In the following table, 13 point defects in crystals that contain aluminium are compared by their maximum atomic spin moment and maximum shift of a host atom, as calculated with PBE in VASP 6.6.1.

\begin{tabular}{lrrrr}
\hline
crystal & crystal structure & defect & max. spin moment of an atom (μB) & max. shift of a host atom (Å) \\
\hline
Al3Co2Ni & P-3m1 & Co-on-Al antisite (next to 6 Co and 2 Ni), cell of 36 atoms & 1.6 & 0.03 \\
NbMn2Al & Heusler & Mn vacancy, cell of 31 atoms & 1.9 & 0.09 \\
Al2AsP & R3m & Al-on-As antisite, +1.2\% biaxial strain in the (0001) plane, cell of 28 atoms & 0.1 & 0.11 \\
MnAl4Cu & I422 & Al-on-Cu antisite, cell of 24 atoms & 1.6 & 0.15 \\
AlCo2O4 & Imma & O vacancy (next to 2 Al and 2 Co), cell of 27 atoms & 2.4 & 0.17 \\
AlNi2SbO6 & R3 & Al vacancy, cell of 39 atoms & 1.5 & 0.21 \\
Al5GaN6 & Cm & Al vacancy (site 2 of 5), cell of 35 atoms & 0.5 & 0.22 \\
AlN & wurtzite & Al vacancy, −1.5\% biaxial strain in the (0001) plane, cell of 35 atoms & 0.4 & 0.24 \\
AlGa2In3N6 & Cm & Ga vacancy (site 1 of 2), cell of 35 atoms & 0.5 & 0.31 \\
InAlN2 & Pmc2\_1 & Al vacancy, cell of 31 atoms & 0.4 & 0.37 \\
Al6GaAs7 & R3m & As vacancy (site 6 of 7), cell of 41 atoms & 0.1 & 0.46 \\
Al2GaBAs4 & Pm & As vacancy (site 4 of 4), cell of 31 atoms & 0.1 & 0.68 \\
AlGa2N3 & P3m1 & Ga interstitial, cell of 37 atoms & 0.2 & 1.26 \\
\hline
\end{tabular}

Among these crystals, the Ga interstitial in AlGa2N3 shows the largest maximum shift of a host atom (1.26 Å), while the Co-on-Al antisite in Al3Co2Ni shows the smallest (0.03 Å). As a rule, though with some exceptions, the maximum shift of a host atom is smaller for crystals whose maximum atomic spin moment is larger. Against this tendency, the maximum shift of a host atom of the Ga vacancy in AlGa2In3N6 is larger than that of the Al-on-As antisite in Al2AsP, 0.31 Å as opposed to 0.11 Å, even though the Ga vacancy in AlGa2In3N6 has the larger maximum atomic spin moment of the two (0.5 μB as opposed to 0.1 μB).